Crystals that contain hydrogen: bulk modulus, shear modulus and net spin moment per atom

Each row gives bulk modulus, shear modulus and net spin moment per atom for one of 6 crystals that contain hydrogen. The numbers were calculated with rVV10, using the unnamed plane-wave code.

\begin{tabular}{lrrr}
\hline
crystal & bulk modulus (GPa) & shear modulus (GPa) & net moment per atom (μB) \\
\hline
NiCuH4O4 (P-1) & 56.41 & 28 & 0.300 \\
NiH2O2 (P-3m1) & 64.01 & 39 & 0.400 \\
CuH12C4N20Cl2 (P4nc) & 22.82 & 10 & 0.026 \\
FeH2O2 (P-3m1) & 53.54 & 30 & 0.800 \\
VCuH4O4 (P-1) & 35.46 & 12 & 0.200 \\
CoCuH4O4 (P-1) & 54.38 & 25 & 0.400 \\
\hline
\end{tabular}

The net spin moment per atom tends to follow the shear modulus. Higher values of one mostly come with higher values of the other. Compare NiCuH4O4 (shear modulus 28 GPa, net spin moment per atom 0.300 μB) with CoCuH4O4 (shear modulus 25 GPa, net spin moment per atom 0.400 μB). Here the crystal with the higher shear modulus has the smaller net spin moment per atom. The largest net spin moment per atom in the table belongs to FeH2O2, at 0.800 μB. The smallest belongs to CuH12C4N20Cl2, at 0.026 μB.